This brief covers 11 films with (001) faces. For each, it gives surface energy, work function and density of states near the Fermi level. The values come from PBEsol calculations run in PySCF.

| crystal | crystal structure | film | surface energy (J/m²) | work function (eV) | DOS within 0.2 eV of the Fermi level (states/eV per atom) |
|---|---|---|---|---|---|
| Pd(001) | fcc | 7.8 Å | 1.96 | 5.072 | 2.1 |
| Ru(001) | fcc | 3.8 Å | 3.65 | 4.975 | 1.7 |
| PtSb2(001) | Pa-3 | 9.7 Å | 0.98 | 4.702 | 0.3 |
| HfMoSi(001) | Pnma | 8.1 Å | 2.76 | 4.602 | 0.6 |
| Al2Cu(001) | P2/m | 6.6 Å | 1.12 | 4.538 | 0.5 |
| Al12Mo(001) | Im-3 | 3.8 Å | 1.37 | 4.262 | 0.7 |
| Ta(001) | bcc | 8.2 Å | 2.83 | 3.918 | 0.8 |
| GdP(001) | rock salt | 8.5 Å | 0.86 | 3.892 | 0.1 |
| LaS(001) | rock salt | 11.6 Å | 0.69 | 2.275 | 0.5 |
| Ir(001) | fcc | 7.7 Å | 5.11 | 2.147 | 1.4 |
| CsSi(001) | Cmcm | 9.7 Å | 0.35 | 1.930 | 0.6 |

No crystal here exceeds Pd(001) in density of states near the Fermi level, at 2.1 states/eV per atom. None falls below GdP(001), at 0.1 states/eV per atom. Sorting by density of states near the Fermi level roughly sorts by surface energy too. The crystals with a higher density of states near the Fermi level mostly show a higher surface energy.

The trend fails for CsSi(001) and PtSb2(001). By density of states near the Fermi level, CsSi(001) is ahead: 0.6 states/eV per atom against 0.3 states/eV per atom. By surface energy, the result is lower for CsSi(001): 0.35 J/m² against 0.98 J/m². Another departure involves Pd(001) and Ta(001). With 2.1 states/eV per atom, Pd(001) exceeds the 0.8 states/eV per atom of Ta(001) in density of states near the Fermi level. The surface energy of Pd(001) still does not follow. At 1.96 J/m², it is lower than the 2.83 J/m² of Ta(001).